# Chlorine-doped crystals: distance to the site's neighbours and maximum gap near the Fermi level

The values in the table are not measured but calculated: distance to the site's neighbours and maximum gap near the Fermi level for 10 chlorine-doped crystals, obtained with r2SCAN+rVV10 in the unnamed code.

| crystal | crystal structure | defect | mean distance to neighbours (Å) | max. gap near the Fermi level (eV) |
|---|---|---|---|---|
| Sr2NbAlO6 | Fm-3m | Cl-doped, cell of 40 atoms | 2.253 | 3.28 |
| FeSbO4 | Cmmm | Cl-doped, cell of 24 atoms | 2.373 | 1.20 |
| WMo3Te7S | Cm | Cl-doped, cell of 48 atoms | 2.481 | 0.62 |
| MoSeS | P-6m2 | Cl-doped, cell of 24 atoms | 2.488 | 0.77 |
| WTe2 | P6_3/mmc | Cl-doped, cell of 24 atoms | 2.494 | 0.28 |
| WMoSe4 | P-6m2 | Cl-doped, cell of 24 atoms | 2.508 | 0.68 |
| CaF2 | fluorite | Cl-doped, cell of 48 atoms | 2.591 | 7.02 |
| ZnHgS2 | P3m1 | Cl-doped, cell of 36 atoms | 2.774 | 0.51 |
| Sn4Se7S | – | Cl-doped, sheet, cell of 36 atoms | 2.810 | 1.08 |
| Te6Br2O11 | Cmcm | Cl-doped, cell of 38 atoms | 3.504 | 3.16 |

If we sort the crystals by maximum gap near the Fermi level, the distance to the site's neighbours goes up and down without a clear pattern. Looking down the maximum gap near the Fermi level column, the largest value belongs to Cl-doped CaF2 (7.02 eV) and the smallest to Cl-doped WTe2 (0.28 eV). Of the crystals in the table, 3 contain tungsten. Their mean maximum gap near the Fermi level is 0.53 eV, compared with 2.43 eV for all the others.